The following table gathers the elastic constant C44, longitudinal speed of sound, Debye temperature and Fermi velocity of 12 crystals that contain germanium. All values come from calculations with r2SCAN, carried out in the unnamed code.

| crystal | structure | C44 (GPa) | longitudinal speed of sound (km/s) | elastic Debye temperature (K) | mean Fermi velocity (×10⁵ m/s) |
|---|---|---|---|---|---|
| Ac2ZnGe | Heusler | 26.2 | 3.1 | 176.48 | 4.13 |
| RuWGe2 | Heusler | 17.8 | 4.6 | 228.96 | 3.63 |
| Zn2Ge | antifluorite | 29.1 | 4.0 | 237.50 | 10.44 |
| PdPtGe | I-4m2 | 50.9 | 4.3 | 245.74 | 10.01 |
| WMoGe | R3m | 40.7 | 4.6 | 263.87 | 3.76 |
| IrWGe2 | Heusler | 37.0 | 4.6 | 276.39 | 5.11 |
| TaWGe | P3m1 | 91.7 | 4.4 | 281.69 | 5.47 |
| PtWGe2 | Heusler | 49.5 | 4.5 | 297.26 | 7.15 |
| CoGe | CsCl type | 24.8 | 5.0 | 300.87 | 8.03 |
| TaWGe | I4mm | 63.2 | 4.7 | 311.72 | 5.26 |
| TiWGe | I4mm | 98.8 | 5.5 | 412.35 | 3.46 |
| MnCoRhGe | F-43m | 108.7 | 5.7 | 417.67 | 6.58 |

We can see a general tendency here: where the Debye temperature is higher, the elastic constant C44 is mostly higher as well. The tendency does not hold for CoGe and PdPtGe. With a higher Debye temperature (300.87 K against 245.74 K), CoGe still has a lower elastic constant C44 (24.8 GPa against 50.9 GPa).